**Crystals that contain oxygen: calculated minimum direct gaps**

We calculated the minimum direct gaps of 14 crystals that contain oxygen at the rSCAN level with VASP. The values are listed in the table below. All calculations used structures that had been relaxed beforehand with PBE. The mean atomic mass is fixed by the chemical formula and is therefore not a result of the calculations.

```json
[
  {"crystal": "CdSnO3 (C2/m)", "minimum direct gap (eV)": 1.01, "mean atomic mass (u)": 55.8},
  {"crystal": "MgZn5O6 (Cm)", "minimum direct gap (eV)": 1.53, "mean atomic mass (u)": 37.3},
  {"crystal": "ScGaCu2O4 (P-3m1)", "minimum direct gap (eV)": 1.83, "mean atomic mass (u)": 38.2},
  {"crystal": "MgZnO2 (P3m1)", "minimum direct gap (eV)": 2.04, "mean atomic mass (u)": 30.4},
  {"crystal": "ScBiO3 (P6_3/mmc)", "minimum direct gap (eV)": 2.09, "mean atomic mass (u)": 60.4},
  {"crystal": "LuInO3 (I4/mcm)", "minimum direct gap (eV)": 2.11, "mean atomic mass (u)": 67.6},
  {"crystal": "ZrTiPb2O6 (Amm2)", "minimum direct gap (eV)": 2.69, "mean atomic mass (u)": 64.9},
  {"crystal": "Na2Ca6BiSbO12 (R-3)", "minimum direct gap (eV)": 2.71, "mean atomic mass (u)": 36.8},
  {"crystal": "CaZrAl2O6 (P4/mmm)", "minimum direct gap (eV)": 2.79, "mean atomic mass (u)": 28.1},
  {"crystal": "YAl2InO6 (R32)", "minimum direct gap (eV)": 2.80, "mean atomic mass (u)": 35.4},
  {"crystal": "HfSnPb2O6 (P4/mmm)", "minimum direct gap (eV)": 2.92, "mean atomic mass (u)": 80.8},
  {"crystal": "NbBO4 (I4_1/amd)", "minimum direct gap (eV)": 2.96, "mean atomic mass (u)": 28.0},
  {"crystal": "Zr3Ti2Pb5O15 (R3m)", "minimum direct gap (eV)": 3.04, "mean atomic mass (u)": 65.8},
  {"crystal": "ZrO2 (P2_1/c)", "minimum direct gap (eV)": 4.13, "mean atomic mass (u)": 41.1}
]
```

The data do not reveal any clear connection between the minimum direct gap and the mean atomic mass. Although the minimum direct gap is nearly identical for ZrTiPb2O6 (2.69 eV) and Na2Ca6BiSbO12 (2.71 eV), their mean atomic masses differ markedly, at 64.9 u and 36.8 u.